Below you will find 6 films with (010) faces that contain oxygen with their ionisation energy, electron affinity and minimum direct gap, all of them computed with PBE+D3(BJ) in GPAW. The relaxation of the structures was done separately, with PBE, before these calculations.

| crystal | crystal structure | film | ionisation energy (eV) | electron affinity (eV) | minimum direct gap (eV) |
|---|---|---|---|---|---|
| Al2O3(010) | Pnnm | 14.6 Å | 7.4 | 4.2 | 3.223 |
| GeSnO4(010) | P2_12_12 | 10.2 Å | 7.2 | 6.0 | 1.276 |
| ZnBe3O4(010) | Amm2 | 17.0 Å | 6.5 | 4.0 | 2.648 |
| SiGeN2O(010) | Cc | 5.7 Å | 6.2 | 4.1 | 2.148 |
| Ge2N2O(010) | Cmc2_1 | 5.8 Å | 6.2 | 4.6 | 1.614 |
| SnSiO4(010) | Cmmm | 9.8 Å | 6.9 | 5.7 | 1.185 |

As a rule, a larger electron affinity goes with a smaller minimum direct gap in this table, with some exceptions. This does not hold for Al2O3(010) and ZnBe3O4(010). Although Al2O3(010) has a larger electron affinity, 4.2 eV against 4.0 eV, its minimum direct gap of 3.223 eV is larger than the 2.648 eV of ZnBe3O4(010). Al2O3(010) has the largest minimum direct gap in the table, 3.223 eV, and SnSiO4(010) the smallest, 1.185 eV.